We calculated the maximum atomic spin moment, formation energy and band gap on the k-point mesh of 9 crystals of space group C2/c that contain oxygen with PBE+U, using VASP, and the results are collected in the following table. Gaps under 0.1 eV are given as zero. The mean atomic mass was obtained from the formula and not from the calculations.

| crystal | max. spin moment of an atom (μB) | formation energy (eV/atom) | gap on the k-point mesh (eV) | mean atomic mass (u) |
|---|---|---|---|---|
| NaVSiO5 | 0.0 | -2.629 | 1.6 | 22.75 |
| Na2Li3VO5 | 0.0 | -2.211 | 2.6 | 17.98 |
| NiCuGe2O6 | 1.8 | -1.648 | 0.4 | 36.35 |
| Li2V3BiO8 | 1.9 | -2.302 | 1.2 | 35.98 |
| CrNiPO5 | 2.9 | -2.300 | 2.8 | 27.71 |
| BaCr2Ga2O7 | 2.9 | -2.319 | 1.6 | 41.06 |
| Ca3MnInO6 | 3.8 | -2.682 | 1.3 | 35.09 |
| Sr3MnRhO6 | 4.0 | -2.503 | 0.4 | 46.97 |
| VMnSb2O6 | 4.6 | -1.968 | 1.1 | 44.54 |

In general, a higher mean atomic mass is accompanied by a smaller band gap on the k-point mesh. Not all crystals follow this pattern. The mean atomic mass is higher for BaCr2Ga2O7 (41.06 u) than for Li2V3BiO8 (35.98 u), whereas the band gap on the k-point mesh of BaCr2Ga2O7 (1.6 eV) is larger than that of Li2V3BiO8 (1.2 eV). For the 3 crystals that contain manganese, the mean band gap on the k-point mesh amounts to 0.9 eV. The remaining crystals average 1.7 eV.